# Crystals that contain indium: volume per atom and density

We run AM05 calculations in VASP 6.6.1 on 13 crystals that contain indium and collect their volume per atom and density in the table below. We work out the mean atomic mass from the formula, so it isn't a result of the calculations.

| crystal | mean atomic mass (u) | volume per atom (Å³) | density (g/cm³) |
|---|---|---|---|
| Sc2AlInN4 (Cmmm) | 35.97 | 10.85 | 5.51 |
| AlInO3 (cubic perovskite) | 37.96 | 9.97 | 6.32 |
| Al2Ga2InP5 (Imm2) | 46.31 | 21.29 | 3.61 |
| AlInFe6C2 (Fm-3m) | 50.09 | 10.63 | 7.82 |
| In2Co6CN (Fm-3m) | 60.93 | 10.84 | 9.34 |
| Co3InN (Pm-3m) | 61.13 | 10.84 | 9.37 |
| AlInSe2 (P4/mmm) | 74.94 | 22.40 | 5.56 |
| InRh2Ge3 (Fmm2) | 89.75 | 16.30 | 9.14 |
| InCuAgRu (Pmmm) | 96.83 | 15.23 | 10.56 |
| InSe (rock salt) | 96.90 | 24.77 | 6.50 |
| InAuSe2 (P3m1) | 117.43 | 28.02 | 6.96 |
| In2Au (CdI2 type) | 142.20 | 22.50 | 10.49 |
| InAu (NiAs type) | 155.89 | 21.91 | 11.81 |

The volume per atom runs from 9.97 Å³ for AlInO3 up to 28.02 Å³ for InAuSe2. If we compare any two crystals, the one with the larger volume per atom most often has the higher mean atomic mass as well. One exception shows up with Sc2AlInN4 and AlInFe6C2: Sc2AlInN4 has the larger volume per atom (10.85 Å³ against 10.63 Å³), and still its mean atomic mass is lower, 35.97 u against 50.09 u. Al2Ga2InP5 and Co3InN break the pattern too: Al2Ga2InP5 has the larger volume per atom (21.29 Å³ against 10.84 Å³), yet its mean atomic mass is lower, 46.31 u against 61.13 u.